## Point defects in crystals that contain niobium: density of states near the Fermi level and change in volume per atom from calculations

Let's start with the table. It holds the density of states near the Fermi level and change in volume per atom of 10 point defects in crystals that contain niobium, all computed with r2SCAN in VASP 6.6.1.

| crystal | crystal structure | defect | DOS within 0.4 eV of the Fermi level (states/eV per atom) | change in volume (%) |
|---|---|---|---|---|
| TaNbCN | P3m1 | P-doped, cell of 36 atoms | 0.49 | 2.4 |
| TaNbC | Cm | 16.7% P | 0.37 | 4.7 |
| Nb3W | Pmmm | 16.7% Ta, −0.8% biaxial strain in the (100) plane | 0.99 | −0.3 |
| Hf2TaNbN4 | P-6m2 | Na-doped, cell of 32 atoms | 0.28 | −0.3 |
| NbMo | CsCl type | 6.25% Hf | 0.72 | 0.4 |
| NbWC2 | P-6m2 | Se-doped, cell of 32 atoms | 0.31 | 4.3 |
| Nb3CrMoN5 | P3m1 | 20% S | 0.58 | 8.1 |
| Ta2NbN3 | P-6 | Pb-doped, cell of 36 atoms | 0.17 | 3.2 |
| Nb2CN | R-3m | 7.14% Ti | 0.31 | −0.8 |
| Nb2CrCo3 | P6_3/mmc | 25% Zn | 1.13 | 0.5 |

The change in volume per atom spans from −0.8 % for Nb2CN with 7.14% Ti up to 8.1 % for Nb3CrMoN5 with 20% S. Knowing the change in volume per atom of a crystal here doesn't let you guess its density of states near the Fermi level. There is no clear pattern between them.